Crystals of 5 elements, computed band gap and formation energy

The table below lists the band gap and formation energy of 14 crystals of 5 elements, calculated with PBEsol in Quantum ESPRESSO 7.5. The mean atomic mass listed in the table is not a calculated result. It follows directly from the chemical formula.

| crystal | band gap (eV) | mean atomic mass (u) | formation energy (eV/atom) |
|---|---|---|---|
| Zr2Hf2TaNbN6 (C2) | 0.0 | 75 | −1.71 |
| Al6Co2NiCuPt2 (Pmm2) | 0.0 | 66 | −0.65 |
| Ba2Sr2ZrHf3O12 (P4mm) | 3.5 | 63 | −3.44 |
| AlGa5As3P2N (Pm) | 0.0 | 56 | −0.28 |
| NaHfTiBiO6 (F-43m) | 1.3 | 55 | −2.49 |
| MgHfTiPbO6 (F-43m) | 1.8 | 55 | −2.55 |
| Al3Ga2InAs3P3 (Cm) | 1.2 | 54 | −0.39 |
| LiNbAgBiO6 (R3) | 0.3 | 51 | −1.53 |
| SrCaZrPtO6 (Pmmm) | 0.0 | 51 | −2.40 |
| La2Sc4GaInN8 (Cmmm) | 0.0 | 47 | −1.17 |
| Rb2Ti2Cu2PN3 (Fmm2) | 0.6 | 47 | −0.65 |
| YScAlInN4 (Pm) | 1.0 | 41 | −1.17 |
| Zn6AlGa2BN8 (P1) | 0.9 | 38 | −0.27 |
| SrYTiB2O7 (R3) | 0.0 | 30 | −2.84 |

The table does not suggest any clear connection between the formation energy and the band gap. The highest formation energy in the table belongs to Zn6AlGa2BN8, at −0.27 eV/atom. The lowest belongs to Ba2Sr2ZrHf3O12, at −3.44 eV/atom.